### Calculated band gaps of crystals of space group C2

Here we collect the band gaps of 8 crystals of space group C2. The values come from calculations with r2SCAN, run in GPAW 26.7.0. These calculations start from structures relaxed beforehand with PBE. Unlike the other columns, the mean atomic mass is not computed. It is fixed by the formula.

| crystal | mean atomic mass (u) | band gap (eV) |
|---|---|---|
| GeSnPb6C4 | 123.55 | 0.0 |
| GaInAsP | 72.61 | 0.5 |
| CsCrP2Se7 | 72.70 | 1.4 |
| Al5Sb2P3 | 47.14 | 1.5 |
| Li2HfMoO6 | 38.43 | 2.9 |
| ScInGe2O7 | 37.91 | 3.4 |
| Si3SnO8 | 27.58 | 4.1 |
| Si2GeO6 | 24.98 | 5.3 |

Of all crystals here, Si2GeO6 has the largest band gap, with 5.3 eV. At the other end is GeSnPb6C4, with 0.0 eV. The band gap and the mean atomic mass tend to move in opposite directions. A larger band gap usually goes with a lower mean atomic mass. An exception is CsCrP2Se7. Its band gap of 1.4 eV is larger than the 0.5 eV of GaInAsP. Its mean atomic mass of 72.70 u is higher than the 72.61 u of GaInAsP. Crystals that contain oxygen number 4. On average their band gap is 3.9 eV, against 0.8 eV for the others.